With SCAN in VASP, we calculate the Fermi velocities of 10 crystals that contain copper and list them below. Before these calculations, we relax the crystal structures with PBEsol. The formula fixes the mean atomic mass, so no calculation enters it.

| crystal | structure | mean Fermi velocity (×10⁵ m/s) | mean atomic mass (u) |
|---|---|---|---|
| Al2Cu | antifluorite | 11.86 | 39.17 |
| AlCuAg | Imm2 | 11.44 | 66.13 |
| GaCdCu | Pmmm | 10.78 | 81.89 |
| CaCuSO | Pmmm | 7.03 | 37.92 |
| CoCu | WC type | 5.53 | 61.24 |
| CuMo | P4/nmm | 4.41 | 79.75 |
| CuW | P4/nmm | 4.40 | 123.69 |
| Co3Cu | P4/mmm | 4.26 | 60.09 |
| AlCoCu2 | P4/mmm | 3.51 | 53.25 |
| ZnCuO2 | P3m1 | 2.27 | 40.23 |

We find the highest Fermi velocity for Al2Cu, at 11.86 ×10⁵ m/s, and the lowest Fermi velocity for ZnCuO2, at 2.27 ×10⁵ m/s. Across the table, the mean atomic mass and the Fermi velocity vary without a clear pattern between them. The 3 crystals that contain aluminium have a mean Fermi velocity of 8.94 ×10⁵ m/s, while the others average 5.53 ×10⁵ m/s.